Band gaps of crystals of space group I4mm: calculated values

Calculations were carried out with VASP at the HLE16 level for 7 crystals of space group I4mm. The band gaps obtained are listed below. All structures had been relaxed previously, using HSE06. The mean atomic mass is not a result of the calculations but follows directly from the chemical formula.

| crystal | mean atomic mass (u) | band gap (eV) |
|---|---|---|
| SrPb3O4 | 96.7 | 3.1 |
| BaSr2CaSb2O | 87.5 | 1.5 |
| GePb3O4 | 94.8 | 2.4 |
| BaPb3O4 | 102.9 | 3.1 |
| BaSr3Sb2O | 94.2 | 1.6 |
| SnPb3O4 | 100.5 | 2.4 |
| BaCa3Sb2O | 73.9 | 1.4 |

A tendency is observed for the band gap to be larger where the mean atomic mass is higher. A departure from this tendency is seen for SnPb3O4 and SrPb3O4. Although the mean atomic mass of SnPb3O4 (100.5 u) is higher than that of SrPb3O4 (96.7 u), its band gap is smaller, at 2.4 eV against 3.1 eV. For GePb3O4 and BaSr3Sb2O, the mean atomic mass is nearly identical (94.8 u and 94.2 u), but the band gap differs markedly (2.4 eV and 1.6 eV).